Computed mean nearest-neighbour distance and formation energy for a set of crystals that contain germanium

The following table contains calculated values of mean nearest-neighbour distance and formation energy for 18 crystals that contain germanium. The calculations were carried out in UPET 0.3.1 with PET-MAD-S 1.6. Unlike the other values, the mean atomic mass is not a calculated result. It is taken from the formula.

```json
[
  {"crystal": "HfSi4GeN8", "structure": "Pm", "mean nearest-neighbour distance (Å)": 1.756, "mean atomic mass (u)": 33.97, "formation energy (eV/atom)": -1.1027},
  {"crystal": "ZnGeN2", "structure": "Pna2_1", "mean nearest-neighbour distance (Å)": 1.898, "mean atomic mass (u)": 41.51, "formation energy (eV/atom)": -0.3764},
  {"crystal": "CaGeCS", "structure": "Pmm2", "mean nearest-neighbour distance (Å)": 2.190, "mean atomic mass (u)": 39.19, "formation energy (eV/atom)": -0.1929},
  {"crystal": "Ge4C", "structure": "I-4m2", "mean nearest-neighbour distance (Å)": 2.241, "mean atomic mass (u)": 60.51, "formation energy (eV/atom)": 0.4091},
  {"crystal": "Y3GeF5", "structure": "P-62m", "mean nearest-neighbour distance (Å)": 2.320, "mean atomic mass (u)": 48.26, "formation energy (eV/atom)": -3.3188},
  {"crystal": "SiGe4", "structure": "Imm2", "mean nearest-neighbour distance (Å)": 2.422, "mean atomic mass (u)": 63.72, "formation energy (eV/atom)": 0.0033},
  {"crystal": "SiGe3", "structure": "P3m1", "mean nearest-neighbour distance (Å)": 2.422, "mean atomic mass (u)": 61.49, "formation energy (eV/atom)": 0.0138},
  {"crystal": "TiSi2Ge4Sn", "structure": "P-42m", "mean nearest-neighbour distance (Å)": 2.464, "mean atomic mass (u)": 64.16, "formation energy (eV/atom)": 0.1828},
  {"crystal": "GeAs", "structure": "I4mm", "mean nearest-neighbour distance (Å)": 2.495, "mean atomic mass (u)": 73.78, "formation energy (eV/atom)": 0.1005},
  {"crystal": "TaSiGe", "structure": "Fdd2", "mean nearest-neighbour distance (Å)": 2.587, "mean atomic mass (u)": 93.89, "formation energy (eV/atom)": -0.3106},
  {"crystal": "Zr3TaSi2Ge2", "structure": "Pm", "mean nearest-neighbour distance (Å)": 2.605, "mean atomic mass (u)": 82.01, "formation energy (eV/atom)": -0.7534},
  {"crystal": "Ga5GeSn2", "structure": "P3m1", "mean nearest-neighbour distance (Å)": 2.609, "mean atomic mass (u)": 82.33, "formation energy (eV/atom)": 0.1167},
  {"crystal": "Ge3Sb2Te3Se3", "structure": "Cm", "mean nearest-neighbour distance (Å)": 2.683, "mean atomic mass (u)": 98.28, "formation energy (eV/atom)": -0.0903},
  {"crystal": "ZrGe", "structure": "Cmcm", "mean nearest-neighbour distance (Å)": 2.705, "mean atomic mass (u)": 81.93, "formation energy (eV/atom)": -0.8745},
  {"crystal": "TaSiGe", "structure": "I4mm", "mean nearest-neighbour distance (Å)": 2.706, "mean atomic mass (u)": 93.89, "formation energy (eV/atom)": -0.2076},
  {"crystal": "BaSiGe", "structure": "I4_1md", "mean nearest-neighbour distance (Å)": 2.708, "mean atomic mass (u)": 79.35, "formation energy (eV/atom)": -0.4912},
  {"crystal": "Ge5Se4S", "structure": "Immm", "mean nearest-neighbour distance (Å)": 2.780, "mean atomic mass (u)": 71.11, "formation energy (eV/atom)": -0.1414},
  {"crystal": "GeSe", "structure": "rock salt", "mean nearest-neighbour distance (Å)": 2.819, "mean atomic mass (u)": 75.80, "formation energy (eV/atom)": -0.1407}
]
```

It can be seen that mean atomic mass and mean nearest-neighbour distance mostly rise together: the crystals with a higher mean atomic mass usually have a larger mean nearest-neighbour distance. Not all crystals follow the trend, as TaSiGe (Fdd2) and Ge5Se4S show. The mean atomic mass is higher for TaSiGe (Fdd2) (93.89 u versus 71.11 u), but the mean nearest-neighbour distance of TaSiGe (Fdd2), 2.587 Å, is smaller than that of Ge5Se4S, 2.780 Å. Another exception is seen when Ge3Sb2Te3Se3 is compared with GeSe. Although the mean atomic mass of Ge3Sb2Te3Se3 is higher (98.28 u versus 75.80 u), the mean nearest-neighbour distance of Ge3Sb2Te3Se3 is smaller, with 2.683 Å against 2.819 Å. The mean nearest-neighbour distance ranges from 1.756 Å for HfSi4GeN8 to 2.819 Å for GeSe.